**Crystals of space group P4/nmm: product of resistivity and mean free path, mean nearest-neighbour distance and basal-plane Drude plasma energy**

For each of 14 crystals of space group P4/nmm, the table gives product of resistivity and mean free path, mean nearest-neighbour distance and basal-plane Drude plasma energy. The values come from calculations with r2SCAN, carried out in the unnamed code.

| crystal | resistivity × mean free path (×10⁻¹⁶ Ω m²) | mean nearest-neighbour distance (Å) | basal-plane Drude plasma energy (eV) |
|---|---|---|---|
| AgPd | 9.62 | 2.797 | 6.446 |
| Cu2Sn | 8.30 | 2.573 | 8.546 |
| ZrTaSi | 16.84 | 2.744 | 4.777 |
| YTiSn | 22.86 | 2.973 | 2.618 |
| HfTiGe | 14.20 | 2.655 | 4.382 |
| NiRu | 4.53 | 2.519 | 7.515 |
| AlAgSi | 19.93 | 2.507 | 4.959 |
| NaSiSn | 21.00 | 2.861 | 6.449 |
| TaWGe | 12.07 | 2.635 | 4.849 |
| TaSiP | 34.17 | 2.551 | 2.617 |
| YTiGe | 21.29 | 2.823 | 2.786 |
| TaSiGe | 13.41 | 2.696 | 6.119 |
| IrRu | 4.24 | 2.683 | 9.941 |
| MgAu | 9.72 | 2.742 | 8.044 |

The product of resistivity and mean free path is largest for TaSiP (34.17 ×10⁻¹⁶ Ω m²) and smallest for IrRu (4.24 ×10⁻¹⁶ Ω m²). Crystals with a larger product of resistivity and mean free path tend to have a lower basal-plane Drude plasma energy. The tendency does not hold in every case. Compare NaSiSn and TaWGe: the former has the larger product of resistivity and mean free path (21.00 ×10⁻¹⁶ Ω m² against 12.07 ×10⁻¹⁶ Ω m²), but its basal-plane Drude plasma energy is higher (6.449 eV against 4.849 eV). Among the 5 crystals that contain silicon, the product of resistivity and mean free path averages 21.07 ×10⁻¹⁶ Ω m². The other crystals average 11.87 ×10⁻¹⁶ Ω m². Although NaSiSn and YTiGe are close in product of resistivity and mean free path, at 21.00 ×10⁻¹⁶ Ω m² and 21.29 ×10⁻¹⁶ Ω m², they differ clearly in basal-plane Drude plasma energy, at 6.449 eV and 2.786 eV.